# Minimum direct gaps of crystals of four elements

For 10 crystals of four elements, we calculate the minimum direct gaps with r2SCAN0, running the calculations in VASP 6.6.1, and collect the results in the table below. All calculations start from crystal structures that PBE has already relaxed. Unlike the other columns, the mean atomic mass needs no calculation beyond the formula itself.

```
crystal	minimum direct gap (eV)	mean atomic mass (u)
ZrHf2TiO8 (I-42m)	6.21	52.0
La4HfTi3O14 (R-3m)	5.49	50.1
HfTiPb2O6 (R3m)	5.32	73.7
HfTiSi2O8 (I-4m2)	5.24	34.2
ScGaCu2O4 (P-3m1)	4.45	38.2
Ba2TiPbO6 (Fm-3m)	3.69	62.6
Sc2GaInN4 (Cmmm)	2.58	41.3
Pb8Te3Se4S (P3m1)	2.27	149.3
YSc2AlN4 (P4/mmm)	2.27	32.7
RbZn2AsS (I-4m2)	1.76	64.6
```

The mean atomic masses scatter without a clear trend when we order the crystals by minimum direct gap. Split the table in two: 6 crystals contain oxygen and average a minimum direct gap of 5.07 eV, and the remaining ones average 2.22 eV.